The table lists mean nearest-neighbour distance and density for 13 crystals that contain platinum, all calculated with r2SCAN in the unnamed code.

| crystal | mean nearest-neighbour distance (Å) | density (g/cm³) |
|---|---|---|
| NbPt3 (P6_3/mmc) | 2.76 | 18.0 |
| Pt2Mo (I4/mmm) | 2.74 | 17.4 |
| Ta8Pt (I4/mmm) | 2.83 | 17.2 |
| VPt (Pmma) | 2.66 | 14.6 |
| Pt2SiGe (Pmma) | 2.47 | 13.3 |
| NiPtGe (Pmmn) | 2.37 | 13.0 |
| Ni2Pt2SiGe (P4mm) | 2.34 | 12.8 |
| Pt4Bi7Sb (R3) | 2.76 | 12.8 |
| Cd4Pt3 (C2/m) | 2.72 | 12.1 |
| Ni2Pt2SiGe3 (Pm) | 2.39 | 10.7 |
| NiPd2PtSi4 (Pm) | 2.37 | 8.5 |
| Ba4Ti2PtO10 (Cmce) | 2.12 | 6.5 |
| Li2PtH6 (Fm-3m) | 1.79 | 4.8 |

Range of density: from 4.8 g/cm³ for Li2PtH6 up to 18.0 g/cm³ for NbPt3. In crystals whose mean nearest-neighbour distance is larger, the density is mostly higher. Compare Pt4Bi7Sb with VPt: Pt4Bi7Sb has the larger mean nearest-neighbour distance (2.76 Å against 2.66 Å) but the lower density (12.8 g/cm³ against 14.6 g/cm³). Cd4Pt3 and NiPtGe likewise break the pattern. Although the mean nearest-neighbour distance of Cd4Pt3 is larger (2.72 Å against 2.37 Å), its density is lower (12.1 g/cm³ against 13.0 g/cm³). The mean nearest-neighbour distance hardly differs between Pt2Mo (2.74 Å) and Cd4Pt3 (2.72 Å), yet the density does: 17.4 g/cm³ against 12.1 g/cm³.

These calculations do not show whether all of these crystals can be made. Some exist only on paper.